# Computed change in volume per atom and distance to the site's neighbours, point defects in crystals that contain phosphorus

Included here are 16 point defects in crystals that contain phosphorus, each with its change in volume per atom and distance to the site's neighbours. The calculations were carried out in MACE at the MACE-MPA-0 level.

```
crystal     crystal structure                                             defect  change in volume (%)  mean distance to neighbours (Å)
GaP                     I-4m2  6.25% Sn, +2.4% biaxial strain in the (001) plane                  0.95                           2.5526
MoP                  P6_3/mmc                                            6.25% C                 -1.39                           2.3030
Al2GaIn2P5                R3m                         Zn-doped, cell of 40 atoms                 -1.36                           2.3872
Ga2SbP                  P-4m2                                           12.5% Sn                 -0.16                           2.6259
TiCu4As2P2             P4/mmm                         Ge-doped, cell of 36 atoms                  0.86                           2.6902
BeGeP2                  I-42d                         Li-doped, cell of 32 atoms                  2.17                           2.3245
TaNbP2                     Cm                          W-doped, cell of 36 atoms                 -0.58                           2.4907
AlIn4As2P3                R3m                                             25% Zn                 -4.59                           2.4828
Al5Sb2P3                I-4m2                                              4% Zn                  0.13                           2.4453
GaIn2BiP2                P3m1   12.5% Se, −1% biaxial strain in the (0001) plane                  0.80                           2.7148
AlGa3In2P6                 Cm                                           16.7% Si                  1.60                           2.4667
Al2AsP                   P3m1                         Ga-doped, cell of 48 atoms                  0.04                           2.4485
AlP                     I-4m2  6.25% Pb, −0.8% biaxial strain in the (001) plane                  1.73                           2.6527
ScPO4                I4_1/amd                         As-doped, cell of 36 atoms                  1.85                           1.7011
Al2Ga2InP5               Imm2                                             10% Si                 -0.42                           2.3024
TaNb3As2P2               Pmm2                                            12.5% S                 -0.04                           2.5528
```

Across the set, change in volume per atom ranges from -4.59 % for AlIn4As2P3 with 25% Zn to 2.17 % for Li-doped BeGeP2. Within this table, change in volume per atom and distance to the site's neighbours show no clear relationship.